Films with (001) faces: calculated ionisation energy, band gap and electron affinity

This table collects our SCAN results for the ionisation energy, band gap and electron affinity of 11 films with (001) faces. We run all calculations in VASP. The crystal structures come from an earlier relaxation with PBEsol.

```
crystal     crystal structure    film  ionisation energy (eV)  band gap (eV)  electron affinity (eV)
NaF(001)            rock salt   6.9 Å                    7.21          6.496                    0.71
KF(001)             rock salt  10.6 Å                    6.39          6.048                    0.34
NaCl(001)           rock salt  14.0 Å                    7.06          5.910                    1.15
LiBr(001)           rock salt  16.2 Å                    6.91          5.834                    1.07
RbBr(001)           rock salt  13.6 Å                    6.13          4.954                    1.18
MgO(001)            rock salt  10.5 Å                    5.50          4.223                    1.28
YNbO4(001)               P2/c   7.9 Å                    7.52          3.972                    3.54
TiO2(001)                Pnma  18.0 Å                    6.92          3.045                    3.87
SnO2(001)              rutile   9.6 Å                    6.95          1.068                    5.88
GeO2(001)              rutile   8.7 Å                    7.45          1.066                    6.38
PbSe(001)           rock salt   9.2 Å                    4.54          0.888                    3.66
```

The ionisation energy ranges from 4.54 eV for PbSe(001) to 7.52 eV for YNbO4(001). Sorting by electron affinity leaves the ionisation energy without a clear pattern.